## Crystals that contain copper: basal-plane product of resistivity and mean free path and volume per atom

The table lists the basal-plane product of resistivity and mean free path and volume per atom of 6 crystals that contain copper, calculated with PBEsol in the unnamed code.

```
crystal     structure  basal-plane product of resistivity and mean free path (×10⁻¹⁶ Ω m²)  volume per atom (Å³)
Sr2NiCuSb2      P-6m2                                                                 18.7                  24.9
Cu2AgPt         I-4m2                                                                  9.6                  13.7
In2Cu          I4/mcm                                                                  8.4                  19.1
Ti3Cu2W        P4/mmm                                                                  7.5                  14.6
Cu2PtRh          P4mm                                                                  6.0                  12.9
NiCuRu           P3m1                                                                  5.4                  11.9
```

The volume per atom ranges from 11.9 Å³ for NiCuRu to 24.9 Å³ for Sr2NiCuSb2. The volume per atom and the basal-plane product of resistivity and mean free path generally rise together across the table. The tendency does not hold for In2Cu and Cu2AgPt. Although In2Cu has the larger volume per atom, 19.1 Å³ compared with 13.7 Å³, its basal-plane product of resistivity and mean free path of 8.4 ×10⁻¹⁶ Ω m² is smaller than the 9.6 ×10⁻¹⁶ Ω m² of Cu2AgPt.